For 11 crystals of two elements, we report the minimum direct gap, volume per atom and density as obtained from calculations with HISS, run in the unnamed plane-wave code. The mean atomic mass is included for reference and comes from the formula, not from the calculations.

| crystal | structure | minimum direct gap (eV) | volume per atom (Å³) | mean atomic mass (u) | density (g/cm³) |
|---|---|---|---|---|---|
| Au3N | ReO3 type | 1.88 | 19.380 | 151.2 | 12.96 |
| BiO2 | C2/c | 3.32 | 13.999 | 80.3 | 9.53 |
| BaO | P6_3/mmc | 4.09 | 24.525 | 76.7 | 5.19 |
| SnS | Pnma | 1.97 | 25.255 | 75.4 | 4.96 |
| CdO | rock salt | 3.40 | 12.807 | 64.2 | 8.33 |
| BaS3 | P-42_1m | 2.95 | 24.819 | 58.4 | 3.91 |
| Cu3P | ReO3 type | 1.60 | 21.233 | 55.4 | 4.33 |
| ZnS | wurtzite | 3.99 | 19.600 | 48.7 | 4.13 |
| Al2O3 | R-3c | 9.66 | 8.362 | 20.4 | 4.05 |
| MgO | wurtzite | 6.23 | 11.670 | 20.2 | 2.87 |
| SiC | P3m1 | 4.48 | 10.134 | 20.0 | 3.29 |

In general, the mean atomic mass follows the density: where the density is higher, the mean atomic mass is usually higher too. One departure from this trend is ZnS: its density of 4.13 g/cm³ is higher than that of BaS3 (3.91 g/cm³), yet its mean atomic mass, 48.7 u, is lower than the 58.4 u of BaS3. Density is the mean atomic mass divided by the volume per atom, so BaS3 can be less dense than ZnS while having heavier atoms, provided those atoms take up enough room. This is the case here, with a volume per atom of 24.819 Å³ for BaS3 against 19.600 Å³ for ZnS.